### Calculated band gap, electron affinity and ionisation energy of films with (10-10) faces

The band gap, electron affinity and ionisation energy below were calculated for 16 films with (10-10) faces with LDA, using GPAW 26.7.0. Before these calculations, each structure was relaxed with r2SCAN.

| crystal | crystal structure | film | band gap (eV) | electron affinity (eV) | ionisation energy (eV) |
|---|---|---|---|---|---|
| ZrHfC2(10-10) | R-3m | 3.8 Å | 0.3 | 3.64 | 3.918 |
| Ge(10-10) | P6_3/mmc | 13.9 Å, H-capped | 0.5 | 3.69 | 4.210 |
| MgZnO2(10-10) | R-3m | 5.2 Å | 0.6 | 3.68 | 4.287 |
| KSnAs(10-10) | P6_3mc | 3.6 Å | 0.7 | 3.74 | 4.414 |
| GeSn(10-10) | wurtzite | 11.2 Å, H-capped | 0.3 | 4.23 | 4.505 |
| SiC(10-10) | wurtzite | 13.3 Å, H-capped | 2.5 | 2.57 | 5.056 |
| BP(10-10) | wurtzite | 13.8 Å | 0.4 | 4.71 | 5.147 |
| InN(10-10) | wurtzite | 12.2 Å | 0.2 | 5.26 | 5.456 |
| CdPbSeS(10-10) | P6_3mc | 10.7 Å | 1.3 | 4.23 | 5.574 |
| AlP(10-10) | wurtzite | 10.0 Å | 1.8 | 3.96 | 5.746 |
| ZnSe(10-10) | wurtzite | 14.0 Å | 1.4 | 4.42 | 5.871 |
| HgSe(10-10) | P3_121 | 13.5 Å | 1.0 | 4.97 | 6.008 |
| Al5GaN6(10-10) | P31m | 14.1 Å | 3.0 | 3.09 | 6.100 |
| ZnS(10-10) | wurtzite | 6.6 Å | 2.3 | 3.98 | 6.267 |
| ScAl2GaO6(10-10) | P-3m1 | 10.9 Å | 2.4 | 3.94 | 6.348 |
| SiO2(10-10) | R32 | 4.6 Å | 4.0 | 3.09 | 7.107 |

The ionisation energy is highest for SiO2(10-10), at 7.107 eV, and lowest for ZrHfC2(10-10), at 3.918 eV. The ionisation energy is mostly higher where the band gap is larger. SiC(10-10) and HgSe(10-10) break the pattern. The band gap of SiC(10-10) is larger (2.5 eV against 1.0 eV), but its ionisation energy is lower (5.056 eV against 6.008 eV). A further exception is MgZnO2(10-10) against InN(10-10): its band gap is larger (0.6 eV against 0.2 eV), but its ionisation energy is lower (4.287 eV against 5.456 eV).